Here we have 6 point defects in crystals that contain selenium, and for each one the table lists the distance to the site's neighbours, maximum gap near the Fermi level and change in volume per atom, which we calculated with r2SCAN in the unnamed code.

```
crystal        crystal structure                      defect  mean distance to neighbours (Å)  max. gap near the Fermi level (eV)  change in volume (%)
ZnCd5Hg2Se8                   Cm   S-doped, cell of 32 atoms                           2.5611                                0.65                  −0.8
Ga2CuAgTe2Se2                 C2                      25% Zn                           2.5394                                0.51                  −0.8
GaCuSe2                    I-42d  Ir-doped, cell of 32 atoms                           2.3969                                0.29                  −0.5
Ga2Se3                    I4_1md  Cl-doped, cell of 40 atoms                           2.5596                                2.17                   0.2
BaAgSeF                   P4/nmm  Rb-doped, cell of 32 atoms                           2.7940                                1.79                   1.1
Cu2ZnSnSe4                   I-4  Al-doped, cell of 32 atoms                           2.4284                                0.48                   2.3
```

- For distance to the site's neighbours, the two ends are Rb-doped BaAgSeF at 2.7940 Å and Ir-doped GaCuSe2 at 2.3969 Å.
- Now compare distance to the site's neighbours with maximum gap near the Fermi level: crystals with a larger distance to the site's neighbours mostly have a larger maximum gap near the Fermi level too.
- If you compare S-doped ZnCd5Hg2Se8 with Cl-doped Ga2Se3, it goes against the trend. S-doped ZnCd5Hg2Se8 has the larger distance to the site's neighbours (2.5611 Å against 2.5596 Å), and still its maximum gap near the Fermi level (0.65 eV) is smaller than that of Cl-doped Ga2Se3 (2.17 eV).